Results for crystals of space group Pbam that contain oxygen: lattice parameter b and volume per atom

For 6 crystals of space group Pbam that contain oxygen, the lattice parameter b and volume per atom were calculated with SevenNet-0 using SevenNet, and the results are collected in the table below.

```
crystal	b (Å)	volume per atom (Å³)
Zn2SiO4	9.461	9.5
Mg2SnO4	9.942	11.5
Cd2SnO4	10.108	13.3
Ca2PbO4	9.938	14.3
PbZrO3	11.936	14.9
Ta2O5	11.940	18.6
```

In terms of volume per atom, the extremes are Ta2O5 (18.6 Å³) and Zn2SiO4 (9.5 Å³). There is a broad tendency for a larger lattice parameter b to go with a larger volume per atom. Mg2SnO4 and Ca2PbO4 go against this tendency. Mg2SnO4 has the larger lattice parameter b (9.942 Å against 9.938 Å), yet its volume per atom is smaller (11.5 Å³ against 14.3 Å³). Although the lattice parameter b of PbZrO3 (11.936 Å) is close to that of Ta2O5 (11.940 Å), their volume per atom differs markedly: 14.9 Å³ against 18.6 Å³.